Calculated maximum zone-centre phonon frequency without LO shift and minimum direct gap of crystals of two elements

For 10 crystals of two elements, we calculated the maximum zone-centre phonon frequency without LO shift and minimum direct gap with PW91, using SIESTA 5.4.2, and collect the results in the following table.

| crystal | structure | max. phonon at Γ, no LO shift (cm⁻¹) | minimum direct gap (eV) |
|---|---|---|---|
| Na3P | P6_3/mmc | 214 | 0.44 |
| HgTe | P3_121 | 159 | 0.61 |
| Al2O3 | C2/m | 805 | 4.68 |
| TiO2 | rutile | 777 | 1.79 |
| HfO2 | rutile | 775 | 3.79 |
| Na3P | Fm-3m | 203 | 0.55 |
| Y2O3 | P-3m1 | 496 | 4.41 |
| AgP2 | P2_1/c | 458 | 0.72 |
| TiO2 | P3_221 | 967 | 3.44 |
| BN | wurtzite | 1122 | 8.34 |

In most cases, a higher maximum zone-centre phonon frequency without LO shift goes together with a larger minimum direct gap. A comparison of Na3P (P6_3/mmc) with HgTe runs against this tendency: Na3P (P6_3/mmc) has a higher maximum zone-centre phonon frequency without LO shift (214 cm⁻¹ against 159 cm⁻¹), and yet its minimum direct gap, 0.44 eV, is smaller than the 0.61 eV of HgTe.